## A table of gap between filled and empty levels, outward shift of the neighbours and maximum shift of a host atom for point defects in crystals that contain tungsten

We calculated the gap between filled and empty levels, outward shift of the neighbours and maximum shift of a host atom of 9 point defects in crystals that contain tungsten using rVV10 as implemented in the unnamed plane-wave code. The table below collects the values.

| crystal | crystal structure | defect | gap between filled and empty levels (eV) | mean outward shift of neighbours (Å) | max. shift of a host atom (Å) |
|---|---|---|---|---|---|
| WMo3Te4Se4 | P3m1 | W-on-Mo antisite (site 3 of 3), cell of 36 atoms | 0.4 | 0.00 | 0.004 |
| W3MoS8 | P-6m2 | Mo-on-W antisite (site 2 of 2), cell of 48 atoms | 0.8 | 0.00 | 0.007 |
| WMo2Te4Se2 | P-6m2 | Mo-on-W antisite, cell of 36 atoms | 0.5 | 0.00 | 0.010 |
| WMo3S8 | Imm2 | S vacancy (site 3 of 4), cell of 23 atoms | 0.3 | -0.03 | 0.042 |
| W3MoSe8 | Imm2 | Se vacancy (site 2 of 4), cell of 23 atoms | 0.6 | -0.09 | 0.107 |
| WSe2 | P6_3/mmc | W vacancy, cell of 23 atoms | 0.0 | 0.00 | 0.115 |
| WMo3Te8 | P-6m2 | W-on-Te antisite (site 3 of 4), cell of 36 atoms | 0.0 | -0.18 | 0.177 |
| WMoTe2Se2 | P3m1 | Se-on-W antisite (next to 6 Se), cell of 48 atoms | 0.1 | 0.12 | 0.182 |
| WTeSe | Cm | W vacancy (next to 2 Se and 4 Te), cell of 23 atoms | 0.0 | 0.03 | 0.392 |

No crystal in the table exceeded the maximum shift of a host atom of the W vacancy in WTeSe, which came to 0.392 Å, and none fell below the 0.004 Å of the W-on-Mo antisite in WMo3Te4Se4. The maximum shift of a host atom and the gap between filled and empty levels tended to move in opposite directions in this table. The tendency did not hold for the Se vacancy in W3MoSe8 and the W-on-Mo antisite in WMo3Te4Se4. Although the Se vacancy in W3MoSe8 had the larger maximum shift of a host atom, 0.107 Å against 0.004 Å, its gap between filled and empty levels was larger (0.6 eV against 0.4 eV).